**Results for crystals of four elements: degree of spin polarisation near the Fermi level, net spin moment per atom and Fermi velocity**

The table lists the degree of spin polarisation near the Fermi level, net spin moment per atom and Fermi velocity of 7 crystals of four elements, which I calculated with LDA in CP2K. The crystal structures had been relaxed with PBE before these calculations.

```
crystal   structure  degree of spin polarisation (%)  net moment per atom (μB)  mean Fermi velocity (×10⁵ m/s)
VGaGeC         P3m1                            34.29                     0.128                             2.8
VGaSiC         P3m1                            32.72                     0.109                             2.6
ZnNiIN          R3m                            29.97                     0.398                             2.6
MnAlNiSi      F-43m                            29.92                     0.052                             2.5
VGaSnC         P3m1                            12.89                     0.057                             2.5
TiMnSbAs       P3m1                             9.27                     0.870                             3.3
TiMnBiAs       P3m1                             0.84                     0.919                             3.4
```

The series VGaSiC 2.6 ×10⁵ m/s, VGaGeC 2.8 ×10⁵ m/s, VGaSnC 2.5 ×10⁵ m/s changes a single element down its group, but the Fermi velocity shows no steady trend. As a tendency, I see a higher Fermi velocity in the crystals whose net spin moment per atom is larger. Compared with VGaGeC, ZnNiIN has a larger net spin moment per atom (0.398 μB against 0.128 μB) and still a Fermi velocity that is lower (2.6 ×10⁵ m/s against 2.8 ×10⁵ m/s). The 3 crystals that contain manganese have a mean Fermi velocity of 3.1 ×10⁵ m/s, the others one of 2.6 ×10⁵ m/s.